## Point defects in crystals that contain oxygen and their computed gap between filled and empty levels and maximum atomic spin moment

Calculations with PBEsol in Quantum ESPRESSO 7.5 supply the gap between filled and empty levels and maximum atomic spin moment of 7 point defects in crystals that contain oxygen, and the table collects the results.

```
crystal     crystal structure                                      defect  gap between filled and empty levels (eV)  max. spin moment of an atom (μB)
MgMnO3                    R-3                  Zn-doped, cell of 40 atoms                                     1.784                               2.4
Ga2O3                    C2/m                                     8.33% N                                     0.934                               0.6
Sr2CaTeO6              P2_1/c                                     4.17% N                                     0.450                               0.6
Ba2SrTi3O9               Amm2  Ti vacancy (site 1 of 2), cell of 29 atoms                                     0.000                               0.5
ZrHfSiGeO8                I-4                  Nb-doped, cell of 48 atoms                                     0.817                               0.5
La2O3                    Ia-3  La vacancy (site 2 of 2), cell of 39 atoms                                     0.000                               0.2
Al3GaO6                    R3                                    8.33% Zr                                     0.000                               0.2
```

If we order the crystals by maximum atomic spin moment, we see that those with a larger maximum atomic spin moment mostly also have a larger gap between filled and empty levels, though not in every case. Sr2CaTeO6 with 4.17% N and Nb-doped ZrHfSiGeO8 run against this tendency. Sr2CaTeO6 with 4.17% N has the larger maximum atomic spin moment (0.6 μB against 0.5 μB), while its gap between filled and empty levels of 0.450 eV is smaller than the 0.817 eV of Nb-doped ZrHfSiGeO8.